Vanadium-doped crystals that contain oxygen: distance to the site's neighbours, substitution energy, gap between filled and empty levels and change in volume per atom

This entry collects the distance to the site's neighbours, substitution energy, gap between filled and empty levels and change in volume per atom of 12 vanadium-doped crystals that contain oxygen. All values come from r2SCAN calculations run in the unnamed plane-wave code.

```
crystal     crystal structure                     defect  mean distance to neighbours (Å)  substitution energy (eV)  gap between filled and empty levels (eV)  change in volume (%)
BaSr2Ti3O9              P-3m1  V-doped, cell of 45 atoms                             1.93                       2.4                                      0.00                -0.550
MgZnW2O8                   P2  V-doped, cell of 48 atoms                             1.92                       2.2                                      0.00                -0.683
W3MoO12                    P4  V-doped, cell of 32 atoms                             1.81                       2.1                                      0.00                 1.731
SrTiO3                 I4/mcm  V-doped, cell of 40 atoms                             2.71                       5.2                                      0.17                -1.703
MgMoO4                   C2/m  V-doped, cell of 24 atoms                             1.72                       1.0                                      0.47                -1.095
Si2N2O                 Cmc2_1  V-doped, cell of 40 atoms                             1.83                       1.8                                      0.99                 1.475
MgZnSi2O6                  R3  V-doped, cell of 40 atoms                             1.91                       1.2                                      1.00                 1.696
CaTiGeO5                 C2/c  V-doped, cell of 32 atoms                             1.95                       2.1                                      1.17                -1.042
LiNbO2               P6_3/mmc  V-doped, cell of 32 atoms                             2.08                       0.3                                      1.46                -1.740
TaNbO5                   P2/m  V-doped, cell of 28 atoms                             1.96                       2.8                                      1.79                -1.820
Ta2O5                    Cmmm  V-doped, cell of 28 atoms                             1.92                       2.6                                      2.00                -1.478
Nb2O5                    C2/c  V-doped, cell of 28 atoms                             1.93                       1.8                                      2.61                -1.649
```

On the whole, the distance to the site's neighbours runs against the change in volume per atom. Where the change in volume per atom is larger, the distance to the site's neighbours is usually smaller. Among the crystals that break the pattern are V-doped BaSr2Ti3O9 and V-doped MgMoO4, where a larger change in volume per atom for V-doped BaSr2Ti3O9 (-0.550 % against -1.095 %) goes with a larger distance to the site's neighbours (1.93 Å against 1.72 Å). V-doped SrTiO3 and V-doped TaNbO5 likewise run against the tendency, since V-doped SrTiO3 combines the larger change in volume per atom of the two, -1.703 % versus -1.820 %, with a distance to the site's neighbours of 2.71 Å that is larger than the 1.96 Å found for V-doped TaNbO5. The distance to the site's neighbours ranges from 1.72 Å for V-doped MgMoO4 to 2.71 Å for V-doped SrTiO3.

The energies listed are for neutral defects, with atoms exchanged against the pure elements.